# Crystals that contain aluminium: elastic constant C44, longitudinal speed of sound and minimum optical phonon frequency

The table lists elastic constant C44, longitudinal speed of sound and minimum optical phonon frequency for 13 crystals that contain aluminium, calculated with PBE in the unnamed plane-wave code.

| crystal | structure | C44 (GPa) | longitudinal speed of sound (km/s) | min. optical phonon at Γ (cm⁻¹) |
|---|---|---|---|---|
| AlInCdO4 | R3m | 27.18 | 5.79 | 69.20 |
| YAlO3 | R32 | 68.75 | 7.59 | 123.65 |
| LuSc2AlO6 | R3 | 83.15 | 7.16 | 151.15 |
| AlGa4Sb5 | I-4m2 | 36.02 | 4.07 | 43.50 |
| AlInO3 | R32 | 74.67 | 7.18 | 141.68 |
| AlCuO2 | P6_3/mmc | 39.59 | 7.43 | 75.66 |
| AlGaBAs3 | P3m1 | 43.77 | 5.56 | 60.33 |
| Ti2AlCuO6 | R3 | 63.47 | 7.83 | 71.76 |
| HfAlWC | R3m | 41.69 | 4.84 | 122.22 |
| ScAlO3 | cubic perovskite | 125.44 | 9.54 | -263.69 |
| Al2InCuO4 | P-6m2 | 44.61 | 6.94 | 57.59 |
| Al2O3 | R-3c | 130.71 | 10.48 | 284.78 |
| YAlO3 | cubic perovskite | 145.95 | 8.48 | -97.37 |

Longitudinal speed of sound ranges from 4.07 km/s for AlGa4Sb5 to 10.48 km/s for Al2O3. The table shows a tendency toward a higher elastic constant C44 in crystals with a higher longitudinal speed of sound. Against the tendency: longitudinal speed of sound 7.43 km/s for AlCuO2 and 6.94 km/s for Al2InCuO4, elastic constant C44 39.59 GPa and 44.61 GPa. The elastic constant C44 of AlCuO2 is thus lower despite its higher longitudinal speed of sound. The 10 crystals that contain oxygen have a mean longitudinal speed of sound of 7.84 km/s, the others one of 4.82 km/s. Sign convention: imaginary phonon frequencies are reported as negative. Their presence marks the structure as unstable in this form.